Calculations with LDA, carried out in GPAW 26.7.0, provided the density and volume per atom of the 12 crystals that contain hafnium given in the table. The mean atomic mass depends only on the chemical formula and is therefore not a result of the calculations.

| crystal | structure | density (g/cm³) | mean atomic mass (u) | volume per atom (Å³) |
|---|---|---|---|---|
| HfPt | Cmcm | 17.353 | 186.79 | 17.9 |
| HfGe2 | Cmcm | 10.550 | 107.92 | 17.0 |
| Hf2Se3S | P3m1 | 7.670 | 104.33 | 22.6 |
| Hf2Ge2SeS | P4mm | 9.857 | 102.21 | 17.2 |
| HfSnSe3S | P3m1 | 6.752 | 94.36 | 23.2 |
| ZrHf3Pb4S12 | Pm | 6.914 | 92.01 | 22.1 |
| HfTiW2Si4 | Pmm2 | 9.798 | 88.30 | 15.0 |
| Hf2TaWO8 | Cmmm | 10.068 | 70.81 | 11.7 |
| Hf3Ti2SiC6 | P31m | 7.929 | 60.95 | 12.8 |
| HfGeO3 | cubic perovskite | 7.578 | 59.82 | 13.1 |
| ZrHf2TiO8 | Immm | 7.399 | 52.01 | 11.7 |
| ZrHfSi2O8 | I-4m2 | 5.928 | 37.82 | 10.6 |

With 23.2 Å³, HfSnSe3S has the largest volume per atom of all crystals in the table, whereas the volume per atom of ZrHfSi2O8 is smallest, at 10.6 Å³. The mean atomic masses and volumes per atom in the table are broadly correlated: crystals with a higher mean atomic mass mostly show a larger volume per atom. One deviation from the trend is found when HfPt is compared with HfSnSe3S: with a higher mean atomic mass (186.79 u against 94.36 u), HfPt nevertheless has a volume per atom that is smaller (17.9 Å³ against 23.2 Å³). Averaged over the 4 crystals that contain sulfur, the volume per atom is 21.3 Å³. For the other crystals, the average is 13.7 Å³.